### Table of entropy at 298 K and volume per atom for crystals that contain rhodium

For 8 crystals that contain rhodium, the entropy at 298 K and volume per atom were calculated with PET-OMAD-S using UPET, and the results are given in the following table.

| crystal | structure | entropy at 298 K (J/(K·mol of atoms)) | volume per atom (Å³) |
|---|---|---|---|
| Sc3Au2Rh | P-3m1 | 40.70 | 17.97 |
| YRh2 | cubic Laves | 36.46 | 17.15 |
| LaRh3B | Pm-3m | 33.19 | 15.22 |
| PdRh | P4/mmm | 32.83 | 13.99 |
| LuRh3B | Pm-3m | 32.74 | 14.02 |
| Mg2AuRh | P4/mmm | 32.65 | 15.65 |
| Al3NiPtRh | P4mm | 29.59 | 13.06 |
| Al4Ni3Rh | Im-3m | 26.67 | 12.18 |

No crystal in the table exceeded Sc3Au2Rh in volume per atom (17.97 Å³), and none fell below Al4Ni3Rh (12.18 Å³). On the whole, where the volume per atom was larger, the entropy at 298 K was higher too. Compared with PdRh, Mg2AuRh had a larger volume per atom, 15.65 Å³ against 13.99 Å³, and yet a lower entropy at 298 K, 32.65 J/(K·mol of atoms) against 32.83 J/(K·mol of atoms), contrary to the tendency.